A table of Young's modulus, longitudinal speed of sound, Drude plasma energy and elastic constant C44 for crystals of space group P-6m2

All the values in the table below come from calculations, not measurements: PBEsol in the unnamed code was used to work out the Young's modulus, longitudinal speed of sound, Drude plasma energy and elastic constant C44 of 9 crystals of space group P-6m2.

| crystal | Young's modulus (GPa) | longitudinal speed of sound (km/s) | Drude plasma energy (eV) | C44 (GPa) |
|---|---|---|---|---|
| Mo2AlC | 324.47 | 7.3 | 4.39 | 167.78 |
| Mo2GeC | 382.56 | 7.2 | 4.12 | 202.12 |
| Nb2SiC | 209.04 | 6.8 | 3.29 | 135.76 |
| TaVCN | 277.98 | 6.6 | 5.21 | 125.97 |
| W2SiC | 446.43 | 6.3 | 4.22 | 238.63 |
| In2Ni3Cu | 146.88 | 4.9 | 4.19 | 45.10 |
| TiAgPt2 | 147.90 | 4.2 | 5.98 | 38.73 |
| InCu2Sn | 89.83 | 4.1 | 7.88 | 56.92 |
| BaAlGa | 63.49 | 4.1 | 2.66 | 25.01 |

- The highest Drude plasma energy in this table is that of InCu2Sn, 7.88 eV, while the lowest is that of BaAlGa, 2.66 eV.
- For these crystals, the Drude plasma energy and the longitudinal speed of sound do not appear to be related in any clear way.
- Two crystals can share nearly the same Drude plasma energy and still differ in longitudinal speed of sound: Mo2GeC has 4.12 eV and 7.2 km/s, while In2Ni3Cu has 4.19 eV and 4.9 km/s.